We calculated the surface energy, work function and density of states near the Fermi level of 11 films that contain niobium with PBEsol, using VASP 6.6.1. The results are shown in the table below.

```
crystal          crystal structure    film  surface energy (J/m²)  work function (eV)  DOS within 0.2 eV of the Fermi level (states/eV per atom)
Nb2Mo3(110)                 I4/mmm   6.7 Å                  2.973               4.658                                                       1.09
TaNb3Ru4(010)                 Cmmm  11.9 Å                  3.165               4.478                                                       0.87
Nb4C3(11-20)                   R3m   6.2 Å                  3.445               3.773                                                       0.76
Nb2AsP(100)                   Imm2   6.7 Å                  2.631               4.647                                                       0.66
Nb3Te4(0001)                P6_3/m   3.6 Å                  0.612               4.275                                                       0.57
TiNbSi4(001)                  C2/m  21.5 Å                  1.731               4.451                                                       0.41
HfTaNbC3(11-20)               P3m1   6.4 Å                  3.660               3.990                                                       0.41
ZrNbC2(11-20)                 R-3m   9.6 Å                  3.423               3.556                                                       0.37
TaNb3O8(100)                  Cmmm  10.4 Å                  0.978               3.885                                                       0.37
HfNbCN(11-20)                P-6m2   5.6 Å                  1.833               2.972                                                       0.35
Ta2NbC3(100)                  C2/m  13.3 Å                  1.751               3.659                                                       0.25
```

The work function and the density of states near the Fermi level tend to go together here. In most cases, a crystal whose work function is larger also has a density of states near the Fermi level that is higher, although there can be exceptions. TiNbSi4(001) does not follow this pattern. Its work function of 4.451 eV is larger than the 3.773 eV of Nb4C3(11-20), yet its density of states near the Fermi level, 0.41 states/eV per atom, is lower than that of Nb4C3(11-20) (0.76 states/eV per atom). Looking only at the work function, we could hardly tell Nb2Mo3(110) (4.658 eV) from Nb2AsP(100) (4.647 eV). Their density of states near the Fermi level, however, is clearly different, with 1.09 states/eV per atom for Nb2Mo3(110) and 0.66 states/eV per atom for Nb2AsP(100). The density of states near the Fermi level spans a range from 0.25 states/eV per atom for Ta2NbC3(100) up to 1.09 states/eV per atom for Nb2Mo3(110). These are the lowest and highest values in the table. On average, the density of states near the Fermi level is 0.43 states/eV per atom for the 5 crystals that contain carbon and 0.66 states/eV per atom for all the others.